## Crystals of space group P4/mmm: product of resistivity and mean free path and basal-plane Drude plasma energy

The product of resistivity and mean free path and basal-plane Drude plasma energy of 6 crystals of space group P4/mmm were calculated with r2SCAN, using VASP, and are given in the table. Before these runs, each structure was relaxed with PBEsol.

```
crystal  resistivity × mean free path (×10⁻¹⁶ Ω m²)  basal-plane Drude plasma energy (eV)
RhRu                                          3.765                                  9.80
PtIr                                          3.960                                  8.60
AlIn                                          5.808                                 11.67
TiTaCN                                        7.021                                  7.87
ZrTaCN                                        7.479                                  7.68
AuPd                                          9.362                                  6.92
```

On the whole, basal-plane Drude plasma energy runs against product of resistivity and mean free path: the larger the product of resistivity and mean free path, the lower the basal-plane Drude plasma energy, with exceptions. Compare AlIn and RhRu. AlIn has a larger product of resistivity and mean free path (5.808 ×10⁻¹⁶ Ω m² vs 3.765 ×10⁻¹⁶ Ω m²), but its basal-plane Drude plasma energy is higher: 11.67 eV vs 9.80 eV. AuPd has the largest product of resistivity and mean free path at 9.362 ×10⁻¹⁶ Ω m². RhRu has the smallest product of resistivity and mean free path at 3.765 ×10⁻¹⁶ Ω m².